Crystals of space group P3m1 that contain selenium: band gaps

This log entry collects the band gaps of 7 crystals of space group P3m1 that contain selenium, calculated at the PBEsol level in FLEUR. No relaxation was part of these runs. The structures had already been relaxed with r2SCAN. The column for mean atomic mass is fixed by each formula and was not calculated.

```
crystal      mean atomic mass (u)  band gap (eV)
Zn4Se3S                      66.3           1.28
Zn2BeTeSe2                   70.9           1.25
MgZn3Te2Se2                  79.2           0.40
Cd4Se3S                      89.8           0.53
Zn3CdTe2Se2                  90.2           0.00
Hg2SeS                      128.1           0.00
Hg4Se3S                     133.9           0.00
```

Sorting by mean atomic mass roughly reverses the order by band gap, with a higher mean atomic mass usually meaning a smaller band gap. Not every pair follows the tendency. The mean atomic mass of Cd4Se3S is higher than that of MgZn3Te2Se2 (89.8 u versus 79.2 u), while its band gap of 0.53 eV is larger than the 0.40 eV of MgZn3Te2Se2. With almost equal mean atomic mass, 89.8 u for Cd4Se3S and 90.2 u for Zn3CdTe2Se2, the two still end up far apart in band gap, at 0.53 eV and 0.00 eV.